The data set covers 7 point defects in crystals that contain tellurium. Their gap between filled and empty levels and maximum atomic spin moment are computed values, from r2SCAN calculations run in VASP 6.6.1.

```
crystal    crystal structure                                      defect  gap between filled and empty levels (eV)  max. spin moment of an atom (μB)
ScSbTe2Se                  –  Te-on-Sb antisite, sheet, cell of 35 atoms                                     0.241                             0.252
BeTe             zinc blende                  Ge-doped, cell of 54 atoms                                     0.000                             0.452
CdTe                wurtzite                  Fe-doped, cell of 36 atoms                                     0.000                             3.405
Zn3TeO6                   R3                                    16.7% Fe                                     0.000                             3.870
GeTe                     R3m                                     3.7% Cr                                     0.000                             3.923
AlGaTeS2                Imm2                  Bi-doped, cell of 30 atoms                                     1.055                             0.408
ZnTe                wurtzite                  Nb-doped, cell of 36 atoms                                     0.000                             1.884
```

The largest maximum atomic spin moment in the table belongs to GeTe with 3.7% Cr (3.923 μB), and the smallest to the Te-on-Sb antisite in ScSbTe2Se (0.252 μB). Sorting the table by gap between filled and empty levels shows that the maximum atomic spin moment is mostly smaller where the gap between filled and empty levels is larger, though not in every case. The trend does not hold for Bi-doped AlGaTeS2 and the Te-on-Sb antisite in ScSbTe2Se. Although Bi-doped AlGaTeS2 has the larger gap between filled and empty levels of the two (1.055 eV versus 0.241 eV), its maximum atomic spin moment of 0.408 μB is larger than that of the Te-on-Sb antisite in ScSbTe2Se (0.252 μB).